### Results for crystals of three elements: reflectance at 589 nm and extinction coefficient at 589 nm

Listed are 7 crystals of three elements with their reflectance at 589 nm and extinction coefficient at 589 nm, each calculated with SOGGA in VASP 6.6.1. All structures used here had previously been relaxed with r2SCAN.

```
crystal  structure  reflectance at 589 nm (%)  extinction coefficient at 589 nm
AlAgS2        Amm2                      23.91                               0.2
AlAgSe2       Amm2                      26.52                               0.4
AlAgTe2       Amm2                      31.39                               0.7
MnNi6Sn     P4/mmm                      65.55                               4.2
CoNi6Sn     P4/mmm                      66.72                               4.1
FeNi6Sn     P4/mmm                      67.51                               4.2
Ni6PtSn     P4/mmm                      68.06                               4.1
```

The series AlAgS2 0.2, AlAgSe2 0.4, AlAgTe2 0.7 changes one element down a group, and the extinction coefficient at 589 nm increases at each step. As a tendency, crystals whose extinction coefficient at 589 nm is higher also have a higher reflectance at 589 nm.

The tendency does not hold for MnNi6Sn and Ni6PtSn: the extinction coefficient at 589 nm of MnNi6Sn is higher (4.2 against 4.1), but its reflectance at 589 nm, 65.55 %, is lower than that of Ni6PtSn, 68.06 %. The mean extinction coefficient at 589 nm is 4.2 for the 4 crystals that contain tin and 0.4 for all others.